### Calculated work function and density of states near the Fermi level for sheets that contain sulfur

The table below lists the work function and density of states near the Fermi level of 12 sheets that contain sulfur, all calculated with PBE in GPAW. The geometries were taken from an earlier relaxation with PBE+D3(BJ).

| crystal | form | work function (eV) | DOS within 0.2 eV of the Fermi level (states/eV per atom) |
|---|---|---|---|
| TaNbS4 | 2 layers | 6.08 | 0.74 |
| VS2 | 2 layers | 5.50 | 0.71 |
| NbMoS4 | single layer | 5.98 | 0.49 |
| TaS2 | 5 layers | 5.14 | 0.48 |
| ReMoS4 | 2 layers | 4.42 | 0.46 |
| NbWS4 | 2 layers | 5.98 | 0.45 |
| NbSnS4 | 2 layers | 5.80 | 0.43 |
| TaSnSeS3 | single layer | 5.38 | 0.39 |
| VSn2S6 | single layer | 5.94 | 0.37 |
| MoSnS4 | single layer | 5.91 | 0.36 |
| ZrTaS4 | 2 layers | 5.28 | 0.35 |
| TaNbPdS6 | 2 layers | 5.61 | 0.16 |

The work function does not follow the density of states near the Fermi level in any recognisable pattern across this set. The density of states near the Fermi level ranges from 0.16 states/eV per atom for TaNbPdS6 up to 0.74 states/eV per atom for TaNbS4.